So far I have finished 6 point defects in crystals that contain chlorine. The table shows their defect formation energy and maximum gap near the Fermi level, all calculated with PBE in GPAW.

| crystal | crystal structure | defect | defect formation energy (eV) | max. gap near the Fermi level (eV) |
|---|---|---|---|---|
| AgCl | rock salt | Ag interstitial, cell of 33 atoms | 1.676 | 0.6 |
| AlCl3 | R-3c | Al-on-Cl antisite, cell of 32 atoms | 9.042 | 1.9 |
| NaLiBrCl | R3m | Br vacancy, cell of 27 atoms | 4.028 | 3.5 |
| Cs3RbCl4 | Cmmm | Cl interstitial, cell of 33 atoms | 0.962 | 3.4 |
| KAuCl4 | P2_1/c | Au interstitial, cell of 25 atoms | 0.760 | 2.0 |
| MgCl2 | P4_2/mnm | Mg interstitial, −1% biaxial strain in the (001) plane, cell of 25 atoms | 3.037 | 2.4 |

In this table, the defect formation energy and the maximum gap near the Fermi level show no clear connection. I find the largest maximum gap near the Fermi level for the Br vacancy in NaLiBrCl, at 3.5 eV, and the smallest maximum gap near the Fermi level for the Ag interstitial in AgCl, at 0.6 eV. I treat the defects as neutral, with energies for atoms exchanged with the pure elements.